### The density and lattice parameter a of crystals with the rock-salt structure from calculation

The calculations used revPBE+D4 as implemented in GPAW. They were carried out for 11 crystals with the rock-salt structure. The table gives the resulting density and lattice parameter a. The mean atomic mass depends only on the formula. It is not an output of the calculations.

| crystal | density (g/cm³) | a (Å) | mean atomic mass (u) |
|---|---|---|---|
| MgO | 3.54 | 4.23 | 20 |
| AlN | 4.19 | 4.02 | 20 |
| TiC | 5.00 | 4.30 | 30 |
| ZrC | 6.71 | 4.67 | 52 |
| SrO | 4.92 | 5.19 | 52 |
| NbC | 7.95 | 4.44 | 52 |
| ZrN | 7.44 | 4.55 | 53 |
| ScAs | 5.02 | 5.41 | 60 |
| ZrS | 5.93 | 5.17 | 62 |
| TaN | 15.33 | 4.39 | 97 |
| YSb | 6.07 | 6.13 | 105 |

The largest lattice parameter a in the table belongs to YSb, with 6.13 Å. The smallest belongs to AlN, with 4.02 Å. The mean atomic mass and the lattice parameter a tend to rise together. This holds for most, though not necessarily all, entries. TaN and SrO go against this tendency. TaN has the higher mean atomic mass, 97 u against 52 u. Yet its lattice parameter a is smaller, 4.39 Å against 5.19 Å.